# On the density of states near the Fermi level and Fermi velocity of crystals of two elements

The following table holds calculated density of states near the Fermi level and Fermi velocity for 11 crystals of two elements. The calculations used WC and were run in Elk. All structures used here had first been relaxed with PBEsol.

\begin{tabular}{lrrr}
\hline
crystal & structure & DOS within 0.2 eV of the Fermi level (states/eV per atom) & mean Fermi velocity (×10⁵ m/s) \\
\hline
TaB2 & P6/mmm & 0.323 & 8.881 \\
PtPb & NiAs type & 0.488 & 7.929 \\
NbN & zinc blende & 0.658 & 3.883 \\
NbP & WC type & 0.256 & 3.110 \\
In2Pt & antifluorite & 0.379 & 11.314 \\
MnS & NiAs type & 0.367 & 2.489 \\
ZrH2 & I4/mmm & 0.194 & 4.505 \\
LuAu2 & I4/mmm & 0.319 & 7.079 \\
TaMo2 & I4/mmm & 0.422 & 7.956 \\
MgPb & NiAs type & 0.502 & 8.283 \\
LiCd & Fd-3m & 0.326 & 10.332 \\
\hline
\end{tabular}

In this table, the Fermi velocity and the density of states near the Fermi level are not related in any clear way. Of the crystals in the table, In2Pt has the highest Fermi velocity, 11.314 ×10⁵ m/s, and MnS the lowest Fermi velocity, 2.489 ×10⁵ m/s.